Table of density and volume per atom for crystals of space group P-6m2

The following data cover 12 crystals of space group P-6m2. Their density and volume per atom were calculated with PBE, using VASP 6.6.1. The mean atomic mass is not a calculated result but follows from the formula.

```
crystal     mean atomic mass (u)  density (g/cm³)  volume per atom (Å³)
SrCl2                      52.84             2.29                 38.36
RbAl4Cl                    38.14             2.60                 24.39
B5As2                      29.13             3.51                 13.77
Be3Cd2O3                   37.48             4.51                 13.79
MgZn2TeSe2                 73.43             4.67                 26.14
BaZrP                      86.51             4.68                 30.69
KHfAs                      97.50             4.70                 34.45
CaGe4N                     57.43             4.98                 19.15
ZrZn4N                     61.13             6.88                 14.76
HfNb3F                     95.24             8.16                 19.38
TaHO2                      53.49             8.59                 10.34
Hf3Ta2F                   152.73            13.07                 19.41
```

At 13.07 g/cm³, the density of Hf3Ta2F is the highest in the table. The density of SrCl2, at 2.29 g/cm³, is the lowest. Crystals with a higher mean atomic mass tend to have a higher density as well. One departure from the tendency involves BaZrP and TaHO2. Although BaZrP has the higher mean atomic mass of the two, at 86.51 u against 53.49 u, its density of 4.68 g/cm³ is lower than the 8.59 g/cm³ of TaHO2. The lower density of BaZrP compared with TaHO2, despite its heavier atoms, comes from its larger volume per atom, 30.69 Å³ as opposed to 10.34 Å³. Density is mean atomic mass over volume per atom. Another exception is found for SrCl2 and B5As2. Of the two, SrCl2 has the higher mean atomic mass, at 52.84 u against 29.13 u, but its density (2.29 g/cm³) is lower than that of B5As2 (3.51 g/cm³). Density equals the mean atomic mass divided by the volume per atom. For SrCl2 the volume per atom is 38.36 Å³ and for B5As2 it is 13.77 Å³, and this outweighs the heavier atoms of SrCl2, making it the less dense crystal. For the 3 crystals that contain hafnium, the density averages 8.64 g/cm³. The remaining entries average 4.75 g/cm³.

With PBE, calculated volumes are generally slightly above the measured values, so the densities come out slightly low.